**Density of states near the Fermi level and mean nearest-neighbour distance for a set of elemental crystals**

revPBE calculations in Quantum ESPRESSO 7.5 gave the density of states near the Fermi level and mean nearest-neighbour distance listed here for 14 elemental crystals.

```
crystal     DOS within 0.2 eV of the Fermi level (states/eV per atom)  mean nearest-neighbour distance (Å)
Ti (fcc)                                                         1.77                               2.9295
Fe (fcc)                                                         1.73                               2.4879
Au (bcc)                                                         0.30                               2.8759
Co (fcc)                                                         1.18                               2.5048
Sb (bcc)                                                         0.65                               3.2956
Rh (fcc)                                                         1.41                               2.7219
Ti (hcp)                                                         1.10                               2.8977
W (bcc)                                                          0.45                               2.7649
Bi (Pm-3m)                                                       0.58                               3.2946
Ta (bcc)                                                         1.36                               2.8853
Ta (fcc)                                                         1.23                               2.9954
Ti (bcc)                                                         2.40                               2.8392
Ir (fcc)                                                         0.96                               2.7445
Pt (fcc)                                                         1.91                               2.8140
```

No clear link between density of states near the Fermi level and mean nearest-neighbour distance appears in these values. Of all entries, Sb has the largest mean nearest-neighbour distance, at 3.2956 Å, while Fe has the smallest, at 2.4879 Å.